**Computed formation energy and density of selected crystals that contain antimony**

Listed here are 13 crystals that contain antimony with their formation energy and density. The values were calculated with PET-OMat-S, using UPET. Unlike the other columns, the mean atomic mass comes from the formula rather than from the calculations.

| crystal | structure | formation energy (eV/atom) | mean atomic mass (u) | density (g/cm³) |
|---|---|---|---|---|
| GaCu3Ag3Sb | R3m | 0.12 | 88.2 | 8.8 |
| Hg3Sb2 | Pn-3m | 0.20 | 169.1 | 8.6 |
| InBiSb | P6_3/mmc | 0.09 | 148.5 | 8.1 |
| NbSbTe8 | P4/m | -0.14 | 123.5 | 6.3 |
| GeSb2Se4 | I-4m2 | -0.15 | 90.3 | 5.6 |
| Ga5InSb5As | Cm | -0.15 | 95.6 | 5.3 |
| CuSbS2 | Pnma | -0.25 | 62.4 | 4.9 |
| ZnSiSb2 | P3m1 | 0.11 | 84.2 | 4.9 |
| Al4InSb4N | R3m | 0.02 | 72.4 | 4.4 |
| Al2Ga2SbAsP2 | C2 | -0.37 | 56.5 | 4.0 |
| Al4SbAs2N | Pm | -0.39 | 49.2 | 3.9 |
| Al5Sb2P3 | R3m | -0.36 | 47.1 | 3.2 |
| Ca6SbPN2 | P4/mmm | -1.08 | 42.1 | 3.2 |

- A mean density of 3.5 g/cm³ is found for the 3 crystals that contain phosphorus, and one of 6.1 g/cm³ for the remainder.
- Crystals with a higher mean atomic mass tend to have a higher density as well, although the relation is not strict.
- Compared with GaCu3Ag3Sb, NbSbTe8 has the higher mean atomic mass (123.5 u against 88.2 u) and yet the lower density (6.3 g/cm³ against 8.8 g/cm³).
- Density equals mean atomic mass divided by volume per atom. For NbSbTe8 the volume per atom is 32.782 Å³, against 16.719 Å³ for GaCu3Ag3Sb, and this is enough to make NbSbTe8 the less dense crystal even though its atoms are heavier.